# Band gaps across a set of crystals that contain niobium

For 16 crystals that contain niobium, we calculated the band gaps with HSE06, running VASP. Here is what came out. The crystal structures were relaxed beforehand with PBE. Unlike the other columns, the mean atomic mass comes straight from the formula rather than from the calculations.

| crystal | structure | mean atomic mass (u) | band gap (eV) |
|---|---|---|---|
| Y2ScNbO7 | Cm | 39 | 5.747 |
| YNbO4 | P2/c | 41 | 4.860 |
| Ba3CaNb2O9 | P-3m1 | 52 | 4.191 |
| LiNbO3 | R3m | 30 | 4.149 |
| Li2TaNbO6 | R-3 | 38 | 4.123 |
| Li2NbVO6 | R3 | 25 | 3.914 |
| AgNbO3 | R-3 | 50 | 3.804 |
| NbSbO4 | Pnna | 46 | 3.682 |
| Sc2TaNbO8 | Pmmm | 41 | 3.561 |
| Y2NbBiO7 | Imma | 54 | 3.087 |
| TaNbO5 | Amm2 | 51 | 2.951 |
| BaNb2Bi2O11 | R-3m | 57 | 2.159 |
| TiNb2WO8 | Pm | 45 | 0.000 |
| TaNbP2 | C2 | 84 | 0.000 |
| NbP | NiAs type | 62 | 0.000 |
| TaNbS8 | P422 | 53 | 0.000 |

The mean atomic mass barely separates Ba3CaNb2O9 from TaNbS8, at 52 u and 53 u, while the band gap does, at 4.191 eV and 0.000 eV. On the whole, the band gap goes down as the mean atomic mass goes up, although some crystals may not fit the trend. The trend does not hold for Ba3CaNb2O9 compared with Sc2TaNbO8. With 52 u against 41 u, Ba3CaNb2O9 has the higher mean atomic mass, but its band gap of 4.191 eV is larger than that of Sc2TaNbO8, which is 3.561 eV. The same happens with Y2NbBiO7 and TiNb2WO8. At 54 u, Y2NbBiO7 has the higher mean atomic mass (45 u for TiNb2WO8), and still its band gap of 3.087 eV is larger than the 0.000 eV found for TiNb2WO8. Averaged over the 13 crystals that contain oxygen, the band gap is 3.556 eV. The other crystals average 0.000 eV. Keep in mind that these results say nothing about whether every crystal here can actually be made. Some exist only on paper.